# Band gap, effective electron mass and volume per atom of crystals of space group I-4

The band gap, effective electron mass and volume per atom of 10 crystals of space group I-4 were calculated with rev-vdW-DF2, using CP2K 2026.2, and are given in the table.

```
crystal     band gap (eV)  electron mass (mₑ)  volume per atom (Å³)
Si5GeN8               3.5                0.71                10.053
ZrSi5N8               3.3                1.01                10.684
AlGaCdS4              2.3                0.23                22.640
ZnAl2Se4              2.1                0.18                24.270
SiGe5N8               1.9                0.24                11.358
LiZnPSe4              1.3                1.01                24.783
ZnAlInSe4             1.3                0.14                25.801
Ge5SnN8               1.1                0.17                12.318
ZnIn2Se4              0.8                0.09                27.563
Mg2SiSnAs4            0.8                0.07                26.449
```

Of all entries, ZnIn2Se4 has the largest volume per atom, 27.563 Å³, and Si5GeN8 the smallest volume per atom, 10.053 Å³. Volume per atom tends to be smaller where band gap is larger. AlGaCdS4 and SiGe5N8 go against this: AlGaCdS4 has the larger band gap (2.3 eV against 1.9 eV) but the larger volume per atom (22.640 Å³ against 11.358 Å³). Volume per atom averages 11.103 Å³ over the 4 crystals that contain nitrogen and 25.251 Å³ over the remaining ones.